**A table of crystals that contain iridium: formation energy, mean nearest-neighbour distance and density**

For each of 17 crystals that contain iridium, the table gives the formation energy, mean nearest-neighbour distance and density, computed with HSE06 using the VASP code.

```
crystal         structure  formation energy (eV/atom)  mean nearest-neighbour distance (Å)  density (g/cm³)
ZrIrSb       half-Heusler                      -1.239                               2.7285             10.8
HfIrSb       half-Heusler                      -1.185                               2.7146             13.3
TaIrSn       half-Heusler                      -0.727                               2.6735             13.9
TiIrSb       half-Heusler                      -1.062                               2.6438             10.6
ZrIrAs       half-Heusler                      -1.186                               2.6404             10.5
HfIrAs       half-Heusler                      -1.137                               2.6242             13.3
Al2PtIr           Heusler                      -1.041                               2.6238             13.2
AlIr            CsCl type                      -1.183                               2.5872             13.7
TaIrGe       half-Heusler                      -0.814                               2.5852             13.9
RhIrSb2Se2           P2_1                      -0.733                               2.5564              9.8
Rh3IrSb4Se4            R3                      -0.762                               2.5560              9.2
TaIrSi       half-Heusler                      -0.935                               2.5548             13.0
TiIrAs       half-Heusler                      -1.091                               2.5431             10.3
Al4CuIr            P4/mmm                      -0.501                               2.5183              6.1
Al4CuIr              Pmmn                      -0.501                               2.5055              6.1
AuIrSe2              R-3m                      -0.394                               2.4394             10.2
PtIrSi       half-Heusler                      -0.836                               2.4346             15.5
```

- The formation energy spans the range from -1.239 eV/atom for ZrIrSb to -0.394 eV/atom for AuIrSe2.
- Where the formation energy is higher, the mean nearest-neighbour distance is usually smaller.
- One pair that breaks the pattern is TaIrSn and TiIrAs. Although TaIrSn has a higher formation energy (-0.727 eV/atom, compared with -1.091 eV/atom for TiIrAs), its mean nearest-neighbour distance is larger (2.6735 Å, compared with 2.5431 Å).
- Down the group, in TiIrAs -1.091 eV/atom, ZrIrAs -1.186 eV/atom, HfIrAs -1.137 eV/atom, the formation energy rises and falls rather than following a steady course.